Calculations with SevenNet-l3i5 in SevenNet 0.13.0 gave the density and volume per atom of 7 crystals of space group I4mm that contain oxygen. The table below shows the results. The column for mean atomic mass is taken from the formula of each crystal. It is not a calculated result.

| crystal | density (g/cm³) | mean atomic mass (u) | volume per atom (Å³) |
|---|---|---|---|
| ZrMoO5 | 3.131 | 38 | 20.243 |
| Ca4SbPO | 3.220 | 47 | 24.238 |
| TiWO5 | 4.090 | 45 | 18.079 |
| RbLaTiO4 | 4.664 | 48 | 17.103 |
| NaLaTiO4 | 4.937 | 39 | 13.154 |
| KLaTiO4 | 4.963 | 41 | 13.856 |
| BaSrTi2O6 | 5.357 | 42 | 12.917 |

Most crystals with a larger volume per atom show a lower density. Ca4SbPO and ZrMoO5 are an exception. Ca4SbPO has the larger volume per atom (24.238 Å³ against 20.243 Å³). Yet its density is higher, at 3.220 g/cm³ against 3.131 g/cm³. The smallest volume per atom is found for BaSrTi2O6, with 12.917 Å³. The largest is found for Ca4SbPO, with 24.238 Å³. The volume per atom increases steadily along the series NaLaTiO4 13.154 Å³, KLaTiO4 13.856 Å³, RbLaTiO4 17.103 Å³.